# Quasiparticle mass enhancement and maximum instantaneous d-shell moment of crystals that contain platinum

Using w2dynamics, the quasiparticle mass enhancement and maximum instantaneous d-shell moment were calculated at the PBEsol+DMFT level for 12 crystals that contain platinum, and the values are summarised in the following table. The geometries were taken from earlier relaxations performed with r2SCAN. The DMFT results are for the paramagnetic state at 600 K. The mean atomic mass is not a calculated quantity but follows directly from the chemical formula.

| crystal | structure | mass enhancement | max. instantaneous moment of a d shell (μB) | mean atomic mass (u) |
|---|---|---|---|---|
| NiPt4 | I4/m | 1.342 | 1.1 | 168 |
| NiPtSiGe | Pmn2_1 | 1.114 | 1.0 | 89 |
| Co2NiPt12 | I4/m | 2.478 | 1.9 | 168 |
| NbPt | Pmma | 1.128 | 1.7 | 144 |
| PdPt3Si4 | Pm | 1.003 | 0.8 | 100 |
| VPt8 | I4/mmm | 1.051 | 1.9 | 179 |
| Ni3PtSi8 | Pm-3m | 1.044 | 1.0 | 50 |
| Co2CuPtO4 | P2/c | 1.030 | 1.0 | 55 |
| Pt3Ru | Cu3Au type | 1.148 | 1.7 | 172 |
| CoPt4 | I4/m | 2.825 | 1.9 | 168 |
| TiPt | Pmma | 1.205 | 1.6 | 121 |
| PtRu2 | Immm | 1.178 | 1.6 | 132 |

Values of the quasiparticle mass enhancement range from 1.003 for PdPt3Si4 to 2.825 for CoPt4. Broadly speaking, the maximum instantaneous d-shell moment follows the quasiparticle mass enhancement: where one is larger, the other is usually larger. The comparison of NiPt4 with VPt8 runs counter to this trend. Although NiPt4 has the larger quasiparticle mass enhancement of the two (1.342 against 1.051), its maximum instantaneous d-shell moment is smaller (1.1 μB against 1.9 μB).